Listed below are 8 crystals of space group Pm together with their minimum optical phonon frequency and Poisson's ratio. These quantities were computed with PBEsol, and the calculations were run in Quantum ESPRESSO.

| crystal | min. optical phonon at Γ (cm⁻¹) | Poisson's ratio |
|---|---|---|
| B4PN3 | 255 | 0.149 |
| Al4PN3 | 152 | 0.273 |
| MgBe3O4 | 220 | 0.288 |
| ScAl2GaN4 | 147 | 0.304 |
| CsRbGe2I6 | 21 | 0.325 |
| ScAlIn2N4 | 91 | 0.329 |
| Zn3CdSeS3 | 48 | 0.331 |
| Hf5GeN8 | 70 | 0.349 |

Among the crystals in the table, B4PN3 has the highest minimum optical phonon frequency, at 255 cm⁻¹, and CsRbGe2I6 has the lowest minimum optical phonon frequency, at 21 cm⁻¹. The table shows a tendency for the minimum optical phonon frequency to decrease as the Poisson's ratio increases, such that crystals with a higher Poisson's ratio mostly have a lower minimum optical phonon frequency. A counterexample is provided by Hf5GeN8 and CsRbGe2I6. With a Poisson's ratio of 0.349, Hf5GeN8 exceeds the 0.325 of CsRbGe2I6 in this respect, yet its minimum optical phonon frequency is higher: 70 cm⁻¹, as opposed to 21 cm⁻¹ for CsRbGe2I6.